# Calculated Poisson's ratio, minimum optical phonon frequency, formation energy and density of crystals of space group Cm

The table lists the Poisson's ratio, minimum optical phonon frequency, formation energy and density of 7 crystals of space group Cm. All values were calculated with PBEsol in VASP.

\begin{tabular}{lrrrr}
\hline
crystal & Poisson's ratio & min. optical phonon at Γ (cm⁻¹) & formation energy (eV/atom) & density (g/cm³) \\
\hline
MgCd2Te2Se & 0.3554 & 38 & -0.5952 & 5.09 \\
YSc2AlN4 & 0.2280 & 179 & -1.7364 & 4.82 \\
Ga4InAs2P3 & 0.2531 & 54 & -0.3211 & 4.79 \\
AlGa2As2P & 0.2527 & 82 & -0.3814 & 4.39 \\
Al4Sb3As & 0.2726 & 49 & -0.1715 & 4.12 \\
Mg6Te5Se & 0.3555 & 38 & -0.8804 & 3.72 \\
Al4As2PN & 0.2936 & 72 & -0.5021 & 3.40 \\
\hline
\end{tabular}

The lowest Poisson's ratio belongs to YSc2AlN4 (0.2280). The highest belongs to Mg6Te5Se (0.3555). There is an inverse trend between the minimum optical phonon frequency and the Poisson's ratio. Crystals with a higher minimum optical phonon frequency mostly show a lower Poisson's ratio. Al4As2PN and Ga4InAs2P3 go against this trend. Al4As2PN has the higher minimum optical phonon frequency of the two, 72 cm⁻¹ against 54 cm⁻¹. Yet its Poisson's ratio is higher: 0.2936 against 0.2531. The mean Poisson's ratio is 0.2617 for the 4 crystals that contain aluminium. It is 0.3213 for the remaining ones.